The table lists the density of states near the Fermi level and work function of 10 films that contain nickel, calculated with optB88-vdW in SIESTA. The crystal structures were relaxed beforehand with a different method, PBE.

| crystal | crystal structure | film | DOS within 0.2 eV of the Fermi level (states/eV per atom) | work function (eV) |
|---|---|---|---|---|
| NiRe3(0001) | P6_3/mmc | 4.4 Å | 1.347 | 5.08 |
| FeNi4(100) | C2/m | 3.6 Å | 1.576 | 4.86 |
| AlNi2As(010) | Pmc2_1 | 17.0 Å | 0.479 | 4.77 |
| NiPtSi2(010) | Pmc2_1 | 17.6 Å | 0.436 | 4.69 |
| Ni2SiGe(100) | Pmn2_1 | 10.2 Å | 0.386 | 4.65 |
| NiPtTe2(10-10) | P-3m1 | 7.2 Å | 0.607 | 4.64 |
| AlNiAg(110) | I4mm | 6.4 Å | 0.399 | 4.55 |
| Ni3Ir(11-20) | R-3m | 7.8 Å | 1.826 | 4.52 |
| CoNiSiGe(001) | P2_1/m | 11.9 Å | 0.626 | 4.45 |
| Ni3Sn4(110) | C2/m | 3.9 Å | 0.787 | 4.34 |

Of all entries, NiRe3(0001) has the largest work function, 5.08 eV, and Ni3Sn4(110) the smallest, 4.34 eV. Across the table, knowing the density of states near the Fermi level of a crystal says little about its work function.